## The formation energy and mean nearest-neighbour distance of crystals of space group Cmmm

This section turns to 14 crystals of space group Cmmm, whose formation energy and mean nearest-neighbour distance were computed with r2SCAN as implemented in the unnamed code and are listed in the table that follows.

```
crystal,formation energy (eV/atom),mean nearest-neighbour distance (Å)
Ti4C3O,-1.5471,2.13
SrZn4Cu,-0.2030,2.67
V2ZnAl5,-0.2748,2.64
In3Pb,0.0004,3.29
HfTi2WO8,-3.0608,1.98
TiNbPd14,-0.3497,2.73
ZrHfTi2N4,-1.8817,2.20
HfTi2NbO8,-3.2729,1.99
Al3Pt5,-0.9564,2.60
NaNb2O5,-2.7091,2.08
Na3ScAs2,-0.5726,2.78
YAl3N4,-1.3061,2.08
FeNiCl4,-1.0443,2.41
TaNb3Se8,-0.7691,2.54
```

The highest formation energy in the table is found for In3Pb, namely 0.0004 eV/atom, and the lowest for HfTi2NbO8, namely -3.2729 eV/atom. Looking across the table, the mean nearest-neighbour distance is mostly larger where the formation energy is higher, even if this does not hold for every pair of crystals. The comparison between SrZn4Cu and Na3ScAs2 does not fit this picture. The formation energy of SrZn4Cu is -0.2030 eV/atom, higher than the -0.5726 eV/atom of Na3ScAs2, but the mean nearest-neighbour distance of SrZn4Cu is smaller, at 2.67 Å compared with 2.78 Å.